### On the change in volume per atom and maximum gap near the Fermi level of point defects in crystals that contain silver

The following table holds the change in volume per atom and maximum gap near the Fermi level of 18 point defects in crystals that contain silver. Each value was obtained from a PBEsol calculation in VASP 6.6.1.

```
crystal     crystal structure                                          defect  change in volume (%)  max. gap near the Fermi level (eV)
Cs2AgBiBr6              Fm-3m                      Mg-doped, cell of 40 atoms                  −3.4                                1.04
LiTa2AgO6                  R3                      Cd-doped, cell of 40 atoms                   0.4                                2.09
MgAg6Cl8                Fm-3m                      Se-doped, cell of 30 atoms                   0.0                                0.63
Rb2AgSb                  Cmcm                                        12.5% Mg                   1.1                                0.97
AlAgSiO4                  I-4                       B-doped, cell of 35 atoms                  −3.7                                2.06
Ag3SBr                     R3                                          25% Se                  −0.8                                0.59
CsAg2Br3                 Cmcm                      Cl-doped, cell of 24 atoms                  −0.6                                2.12
AgSbO3                  Fd-3m                      Sn-doped, cell of 40 atoms                   0.0                                0.27
TaCu2AgSe4              P-42m                      Mo-doped, cell of 32 atoms                  −0.5                                0.88
GaAgO2                   R-3m                       S-doped, cell of 28 atoms                   4.1                                0.68
Ag2S                     Cmcm                      Zn-doped, cell of 24 atoms                  −3.0                                0.28
Ag2O                 P4_2/nnm  25% N, −0.8% biaxial strain in the (001) plane                  −1.9                                0.22
AgBr                rock salt                      Zn-doped, cell of 32 atoms                  −0.1                                0.31
AgGaS2                  I-42d                       N-doped, cell of 32 atoms                  −3.3                                0.96
NaAgF2                     Pm                                         8.33% O                  −0.5                                0.25
NbAg3Se4                P-43m                      Sb-doped, cell of 32 atoms                   0.4                                1.13
Y2CoAgSb2                 R3m                      Mg-doped, cell of 24 atoms                   1.1                                0.26
LiAgCl2                   R3m                                        14.3% Mg                  −0.5                                2.11
```

The change in volume per atom ranges from −3.7 % for B-doped AlAgSiO4 to 4.1 % for S-doped GaAgO2. The change in volume per atom and the maximum gap near the Fermi level show no clear relation in this table. The 3 crystals that contain sulfur have a mean change in volume per atom of −2.4 %. The others average −0.3 %.